## Fluorine-doped crystals compared by maximum gap near the Fermi level and substitution energy

The table lists maximum gap near the Fermi level and substitution energy for 10 fluorine-doped crystals, calculated with r2SCAN in VASP 6.6.1.

```
crystal    crystal structure                     defect  max. gap near the Fermi level (eV)  substitution energy (eV)
YScO3                    R32  F-doped, cell of 30 atoms                                 4.7                      1.55
Sr2TaGaO6               I4/m  F-doped, cell of 30 atoms                                 4.0                      1.44
ZrO2                  Pca2_1  F-doped, cell of 24 atoms                                 4.3                      1.33
MgCr2O4             I4_1/amd  F-doped, cell of 28 atoms                                 1.5                      1.23
MgZn2O3                 P3m1  F-doped, cell of 24 atoms                                 1.4                      0.62
NaLiNb2O6                 R3  F-doped, cell of 40 atoms                                 3.1                      0.12
LiNO3                   R-3c  F-doped, cell of 30 atoms                                 1.8                     -0.05
Na2BiSbO4                 C2  F-doped, cell of 32 atoms                                 1.4                     -0.44
Ba2NbGaO6             P4/mmm  F-doped, cell of 40 atoms                                 1.2                     -0.87
CuPb2TeO6               I4/m  F-doped, cell of 50 atoms                                 0.6                     -1.70
```

In this table, a higher substitution energy usually comes with a larger maximum gap near the Fermi level. The tendency fails for F-doped MgCr2O4 compared with F-doped NaLiNb2O6. Its substitution energy is higher (1.23 eV against 0.12 eV), but its maximum gap near the Fermi level is smaller (1.5 eV against 3.1 eV). The defects are neutral, and their energies are for atoms exchanged with the pure elements.